## Single layers: band gap and ionisation energy

For 9 single layers, band gap and ionisation energy were calculated with RPBE using VASP. The results are given below.

| crystal | band gap (eV) | ionisation energy (eV) |
|---|---|---|
| PbO | 2.353 | 4.3 |
| WS2 | 1.746 | 5.6 |
| WMo2S6 | 1.518 | 5.7 |
| ZrBrN | 1.654 | 6.3 |
| HfSnS4 | 0.441 | 6.6 |
| PbBr2 | 2.849 | 7.0 |
| CdBr2 | 3.199 | 7.3 |
| CaBr2 | 5.129 | 7.5 |
| CaCdCl4 | 3.965 | 8.0 |

On the whole, band gap follows ionisation energy. Entries with a higher ionisation energy mostly show a larger band gap. HfSnS4 and PbO deviate from this tendency. HfSnS4 has the higher ionisation energy of the two (6.6 eV against 4.3 eV), yet its band gap is smaller than that of PbO (0.441 eV against 2.353 eV). For the subset of 3 crystals that contain sulfur, the average band gap is 1.235 eV. The complementary subset averages 3.192 eV.